Calculated values of net spin moment per atom and degree of spin polarisation near the Fermi level for 6 crystals of space group P6/mmm follow. Method: PBE. Program: CP2K 2026.2. The structures used here are those relaxed with PBEsol. Unlike the other columns, the mean atomic mass comes from the formula alone.

```
crystal   mean atomic mass (u)  net moment per atom (μB)  degree of spin polarisation (%)
AlCo                     42.96                       0.3                             67.4
CrB2                     24.54                       0.4                             53.8
LuCo3Ag2                 94.58                       0.7                             51.9
LaNi5                    72.06                       0.2                             37.3
TiGa2                    62.44                       0.1                             36.1
YNi5                     63.73                       0.2                             27.1
```

The highest degree of spin polarisation near the Fermi level belongs to AlCo (67.4 %), the lowest degree of spin polarisation near the Fermi level to YNi5 (27.1 %). As a rule, the net spin moment per atom is larger where the degree of spin polarisation near the Fermi level is higher. The tendency fails for AlCo compared with LuCo3Ag2: degree of spin polarisation near the Fermi level 67.4 % against 51.9 %, yet net spin moment per atom 0.3 μB against 0.7 μB, so its net spin moment per atom is smaller despite its higher degree of spin polarisation near the Fermi level.